Listed are 10 crystals that contain nickel. For each, maximum atomic spin moment, density of states near the Fermi level and degree of spin polarisation near the Fermi level were calculated with revPBE, using FLEUR. Structure relaxation was carried out with PBE prior to the calculations reported here.

```
crystal	structure	max. spin moment of an atom (μB)	DOS within 0.2 eV of the Fermi level (states/eV per atom)	degree of spin polarisation (%)
CoNiPt2	Pmmm	2.0	1.16	58.6
CoNiSi	half-Heusler	1.3	1.54	64.9
Al4CoNi2Ru	R-3m	0.8	0.45	12.7
FeNiIr2	P4/mmm	2.6	1.22	21.1
FeNiPdPt	Cmmm	3.1	1.00	52.5
FeNiPt2	Pmmm	3.1	1.04	49.4
CoNi2Cu2	I4/mmm	1.8	1.30	72.3
NiO	rock salt	1.5	0.44	14.2
NiAu	R-3m	0.5	1.27	68.2
MnCoNi2	F-43m	3.2	1.39	60.1
```

- The data show a general tendency for degree of spin polarisation near the Fermi level to increase as density of states near the Fermi level increases.
- CoNiSi departs from the tendency relative to CoNi2Cu2: density of states near the Fermi level 1.54 states/eV per atom against 1.30 states/eV per atom, degree of spin polarisation near the Fermi level 64.9 % against 72.3 %. Its degree of spin polarisation near the Fermi level is thus lower although its density of states near the Fermi level is higher.
- The tendency also fails for FeNiIr2 relative to FeNiPdPt. With density of states near the Fermi level values of 1.22 states/eV per atom and 1.00 states/eV per atom, FeNiIr2 has the higher density of states near the Fermi level, whereas its degree of spin polarisation near the Fermi level of 21.1 % is lower than the value of 52.5 % for FeNiPdPt.
- The largest value of degree of spin polarisation near the Fermi level belongs to CoNi2Cu2 (72.3 %), the smallest to Al4CoNi2Ru (12.7 %).